For 6 crystals of space group R3m that contain tin, we calculated the density of states near the Fermi level, density and lattice parameter a using SCAN as implemented in VASP, and the results are collected here. The mean atomic mass is set by the formula, not by the calculations.

```
crystal	DOS within 0.2 eV of the Fermi level (states/eV per atom)	density (g/cm³)	mean atomic mass (u)	a (Å)
SiSn2Pb5	0.20	7.36	162.7	4.6863
Si2Ge3Sn2C	0.17	4.93	65.4	3.9421
Si3Sn2Pb3	0.11	6.26	117.9	4.4384
SiSn2C5	0.06	5.42	40.7	3.2523
Si3Ge3Sn2	0.03	4.55	67.4	4.1085
SiGe2Sn	0.03	4.87	73.0	4.1222
```

The ranking by mean atomic mass follows the ranking by lattice parameter a exactly. The lattice parameter a ranges from 3.2523 Å for SiSn2C5 to 4.6863 Å for SiSn2Pb5.